We calculated the net spin moment per atom and mean nearest-neighbour distance of 14 crystals of four elements with PBE, using VASP 6.6.1, and the results are given below.

| crystal | structure | net moment per atom (μB) | mean nearest-neighbour distance (Å) |
|---|---|---|---|
| Ti3CrFe4S8 | P-3m1 | 0.8 | 2.42 |
| TaNbV2O8 | C2/m | 0.3 | 2.00 |
| Co2NiIrGe2 | P-4m2 | 0.5 | 2.39 |
| LiMnPO4 | Pnma | 0.7 | 1.72 |
| FeNiPtRe | Pmmm | 0.6 | 2.59 |
| YScTi2O6 | P3m1 | 0.2 | 2.15 |
| Mg2TiMnO6 | P4/mmm | 0.3 | 2.01 |
| K2MnAgF6 | Fm-3m | 0.4 | 2.22 |
| TaNb2VSe8 | Cmmm | 0.1 | 2.52 |
| Ti2VGeO8 | Cmm2 | 0.1 | 1.93 |
| Ga2Fe3Co3Ag2 | P4mm | 1.2 | 2.56 |
| MnCu2SnSe4 | Amm2 | 0.6 | 2.47 |
| MnZnAl9Mo | P-6m2 | 0.1 | 2.64 |
| Cr3Mo3CN5 | P3m1 | 0.6 | 2.08 |

Across the table, the net spin moment per atom gave no clear indication of the mean nearest-neighbour distance. Of all entries, the mean nearest-neighbour distance was largest for MnZnAl9Mo (2.64 Å) and smallest for LiMnPO4 (1.72 Å).